Calculations with PET-OMAD-S, run in UPET, provide the outward shift of the neighbours, maximum shift of a host atom and defect formation energy of the 12 point defects in crystals that contain titanium in the table below.

```
crystal     crystal structure                                                                  defect  mean outward shift of neighbours (Å)  max. shift of a host atom (Å)  defect formation energy (eV)
ZrTiSi2Ge2               F222                                     Zr-on-Ti antisite, cell of 36 atoms                                  0.05                           0.07                          -0.3
TiZnTe4                  P2/m                              Te vacancy (4-fold site), cell of 23 atoms                                  0.32                           0.59                           1.0
Ti2TaNbB8                Pmmm                               B vacancy (site 1 of 2), cell of 23 atoms                                  0.01                           0.04                           1.8
TiNbCN                   C2/m                     N vacancy (next to 2 Nb and 4 Ti), cell of 31 atoms                                  0.06                           0.08                           2.4
TiTa2Nb2N5             I4/mmm                     N vacancy (next to 2 Ta and 4 Ti), cell of 49 atoms                                 -0.01                           0.06                           2.6
TiTa3                   Fm-3m                                            Ti vacancy, cell of 31 atoms                                 -0.08                           0.08                           2.7
ZrHfTi2N4                C2/m                                            Zr vacancy, cell of 31 atoms                                  0.04                           0.10                           2.8
Zr2TiN3                I4/mmm                                            Ti vacancy, cell of 29 atoms                                  0.12                           0.12                           2.8
ZrTiN2                   Pmmn                     N vacancy (next to 2 Ti and 4 Zr), cell of 31 atoms                                  0.05                           0.08                           3.1
ZrHfTiN3                 P3m1                                            Zr vacancy, cell of 23 atoms                                  0.05                           0.09                           3.1
TiN                    I4/mmm  Ti vacancy, +0.75% biaxial strain in the (001) plane, cell of 53 atoms                                  0.05                           0.08                           3.5
Ti4CN3                   Pmmm                              Ti vacancy (site 1 of 3), cell of 31 atoms                                  0.04                           0.07                           5.1
```

The defect formation energy ranges from -0.3 eV for the Zr-on-Ti antisite in ZrTiSi2Ge2 to 5.1 eV for the Ti vacancy in Ti4CN3. Across the table, the maximum shift of a host atom and the defect formation energy vary without any evident connection. On average, the defect formation energy is 3.2 eV for the 8 crystals that contain nitrogen and 1.3 eV for the rest.

Neutral defects are considered throughout, and the energies use the pure elements as the reservoir for exchanged atoms.